**Calculated net spin moments per atom for crystals of the CsCl type**

Calculations with LDA in FLEUR were carried out for 8 crystals of the CsCl type, and the resulting net spin moments per atom are collected in the table. The crystal structures had been relaxed beforehand with PBE, a different method from the one used here. No calculation is needed for the mean atomic mass, which is fixed by the formula of each crystal.

```
crystal	net moment per atom (μB)	mean atomic mass (u)
VFe	0.4	53
MnHg	0.0	128
FeRu	1.4	78
MnAu	2.0	126
CoAg	0.8	83
MnNi	0.0	57
RuMo	0.0	99
MnRu	1.5	78
```

No clear relation between mean atomic mass and net spin moment per atom is seen in this table. A pair with nearly identical mean atomic mass is MnHg and MnAu, at 128 u and 126 u. Their values of net spin moment per atom, 0.0 μB and 2.0 μB, are quite different.